Point defects in crystals that contain barium: distance to the site's neighbours and maximum atomic spin moment

For 9 point defects in crystals that contain barium I ran PBEsol calculations in VASP 6.6.1. The table gives the resulting distance to the site's neighbours and maximum atomic spin moment.

| crystal | crystal structure | defect | mean distance to neighbours (Å) | max. spin moment of an atom (μB) |
|---|---|---|---|---|
| Ba4Nb2O9 | P6_3/m | Hf-doped, cell of 30 atoms | 1.9853 | 0.120 |
| BaSrTi2O6 | P4mm | 16.7% N | 1.9537 | 0.471 |
| Ba2TaRuO6 | Fm-3m | Mo-doped, cell of 40 atoms | 1.9678 | 0.697 |
| BaMn2Sb2 | I4/mmm | Sr-doped, cell of 25 atoms | 3.5311 | 3.519 |
| BaSi6N8 | Imm2 | 12.5% C | 1.7791 | 0.332 |
| Ba2CoWO6 | Fm-3m | Cr-doped, cell of 40 atoms | 2.0138 | 2.536 |
| BaSr3F8 | Pm-3m | Cs-doped, cell of 24 atoms | 2.8084 | 0.078 |
| Ba3Mn2O8 | R-3m | Fe-doped, cell of 26 atoms | 1.7168 | 2.159 |
| BaTi2PbO6 | Pmm2 | 16.7% N | 2.0305 | 0.524 |

Sorting by distance to the site's neighbours gives no clear order in the maximum atomic spin moment. For Hf-doped Ba4Nb2O9 and Cr-doped Ba2CoWO6 the distance to the site's neighbours is almost equal (1.9853 Å, 2.0138 Å). Their maximum atomic spin moments differ clearly, 0.120 μB and 2.536 μB. I split the table: 6 crystals contain oxygen, with a mean distance to the site's neighbours of 1.9446 Å. The rest have a mean of 2.7062 Å. Of all entries, Sr-doped BaMn2Sb2 has the largest distance to the site's neighbours (3.5311 Å) and Fe-doped Ba3Mn2O8 the smallest (1.7168 Å).